**Crystals that contain oxygen: computed elastic constant C11 and volume per atom**

This memo covers 18 crystals that contain oxygen. For each one the table gives elastic constant C11 and volume per atom, as calculated with vdW-DF-C09 in SIESTA 5.4.2. As usual with this kind of calculation, it is not clear that every crystal here can be made. Some exist only on paper.

| crystal | structure | C11 (GPa) | volume per atom (Å³) |
|---|---|---|---|
| CuO | rock salt | 281.32 | 9.173 |
| La2O3 | P-3m1 | 226.83 | 16.023 |
| BaPbO3 | cubic perovskite | 231.74 | 16.203 |
| TiO2 | Pa-3 | 439.42 | 9.517 |
| Na2O | Pn-3m | 25.53 | 21.068 |
| Li2VSbO6 | R-3 | 276.65 | 9.934 |
| SnPbO2 | P4/nmm | 79.55 | 19.048 |
| Li2SbPO6 | R-3 | 307.08 | 9.065 |
| In2O3 | P-3m1 | 264.28 | 12.533 |
| Ba2LaSbO6 | R-3 | 171.23 | 16.151 |
| NiH2O2 | P-3m1 | 189.92 | 7.197 |
| BaTaO3 | cubic perovskite | 379.45 | 13.607 |
| Sr2PbO4 | I4/mmm | 194.44 | 16.472 |
| Ag2O | Pn-3m | 84.80 | 17.699 |
| In2O | Pn-3m | 61.45 | 22.220 |
| CdH2O2 | P-3m1 | 126.66 | 9.527 |
| IrO2 | Pa-3 | 497.59 | 9.608 |
| Sr2SiO4 | I4/mmm | 235.48 | 12.003 |

The elastic constant C11 is highest for IrO2, at 497.59 GPa, and lowest for Na2O, at 25.53 GPa. In most cases a larger volume per atom goes along with a lower elastic constant C11. The trend breaks for BaTaO3 and NiH2O2. With 13.607 Å³ against 7.197 Å³, the volume per atom of BaTaO3 is larger, while its elastic constant C11 of 379.45 GPa is higher than the 189.92 GPa of NiH2O2. Although TiO2 and CdH2O2 nearly match in volume per atom, at 9.517 Å³ and 9.527 Å³, they are well apart in elastic constant C11, at 439.42 GPa and 126.66 GPa.